## Data for films that contain magnesium: calculated mean nearest-neighbour distance, band gap and density of states near the Fermi level

The table below lists the mean nearest-neighbour distance, band gap and density of states near the Fermi level of 13 films that contain magnesium. All values were calculated with PBEsol in the unnamed plane-wave code.

| crystal | crystal structure | film | mean nearest-neighbour distance (Å) | band gap (eV) | DOS within 0.2 eV of the Fermi level (states/eV per atom) |
|---|---|---|---|---|---|
| MgB2(10-11) | P6/mmm | 8.5 Å | 1.9226 | 0.00 | 0.3 |
| Mg3Al2B10(10-11) | – | 11 Å, Al at the surface | 1.9360 | 0.00 | 0.2 |
| Mg3Sc2B10(10-11) | – | 11 Å, Sc at the surface | 1.9502 | 0.00 | 0.2 |
| Mg9Zn4Cu2O15(100) | – | 13 Å, Cu at the surface | 2.0169 | 0.00 | 0.3 |
| MgNi2P(100) | Pnma | 16.0 Å | 2.3076 | 0.00 | 0.4 |
| MgSc2N(11-20) | P6_3/mmc | 6.4 Å | 2.3160 | 0.00 | 1.0 |
| MgAl2Cu(001) | Cmcm | 14.1 Å | 2.5235 | 0.00 | 0.4 |
| CaMgSi2Ge2(11-20) | R3m | 5.8 Å | 2.5530 | 0.00 | 0.5 |
| MgNi2Sn(110) | Heusler | 8.6 Å | 2.5658 | 0.00 | 0.6 |
| Li2Mg4CoAu(11-20) | R-3m | 9.0 Å | 2.6631 | 0.00 | 0.6 |
| MgPd2Pt5(100) | I4/mmm | 5.8 Å | 2.7003 | 0.00 | 1.4 |
| MgAl5(010) | – | 7 Å, Al at the surface | 2.7903 | 0.00 | 0.5 |
| MgSc(110) | CsCl type | 15.1 Å | 3.0604 | 0.00 | 1.4 |

Of the crystals listed, MgSc(110) has the largest mean nearest-neighbour distance, at 3.0604 Å, and MgB2(10-11) has the smallest mean nearest-neighbour distance, at 1.9226 Å. The density of states near the Fermi level and the mean nearest-neighbour distance tend to go together here. Where the density of states near the Fermi level is higher, the mean nearest-neighbour distance is mostly larger as well.

One exception is MgSc2N(11-20). Its density of states near the Fermi level is higher than that of MgAl5(010) (1.0 states/eV per atom against 0.5 states/eV per atom), yet its mean nearest-neighbour distance is smaller (2.3160 Å against 2.7903 Å). Comparing MgB2(10-11) with Mg3Sc2B10(10-11) gives one more exception: MgB2(10-11) has a higher density of states near the Fermi level, 0.3 states/eV per atom against 0.2 states/eV per atom, yet a smaller mean nearest-neighbour distance, 1.9226 Å against 1.9502 Å.